**Table of volume per atom and density for crystals that contain vanadium**

For 15 crystals that contain vanadium, we calculated the volume per atom and density with CHGNet 0.3.0 in the chgnet package, and the results are listed in the table. Unlike the other columns, the mean atomic mass needs no calculation, since the formula alone fixes it.

```
crystal,structure,volume per atom (Å³),mean atomic mass (u),density (g/cm³)
TiV3O8,C2/m,10.41,27,4.4
V4AlC3,P6_3/mmc,10.60,33,5.2
Hf3VO8,Cmmm,10.65,60,9.3
VMnBe,Ama2,10.65,38,6.0
Na2VOsO6,R-3,10.99,38,5.8
TaVO4,Cmmm,11.55,49,7.1
TiVO4,I-4m2,11.65,27,3.9
TaNbVMoO8,Cmm2,12.09,46,6.3
HfV3O8,Pmm2,12.66,38,5.0
VNiPt,Imm2,13.16,102,12.8
TaVO5,P2_1/m,13.39,45,5.5
GdVO4,I4_1/amd,14.24,45,5.3
VPt3,I4/mmm,15.00,159,17.6
ScTaV2Re2,Imm2,16.30,117,11.9
HfVSe4,P4/mmm,21.48,91,7.0
```

Of all the crystals listed, HfVSe4 has the largest volume per atom (21.48 Å³) and TiV3O8 the smallest (10.41 Å³). As a rule, the crystals with a higher mean atomic mass also have a larger volume per atom, though the rule is not strict. A counterexample is Hf3VO8, which has a higher mean atomic mass than HfV3O8 (60 u against 38 u) and still a volume per atom that is smaller (10.65 Å³ against 12.66 Å³). It helps to group the crystals. Those that contain oxygen, 9 in all, have a mean volume per atom of 11.96 Å³, while the others come to 14.53 Å³.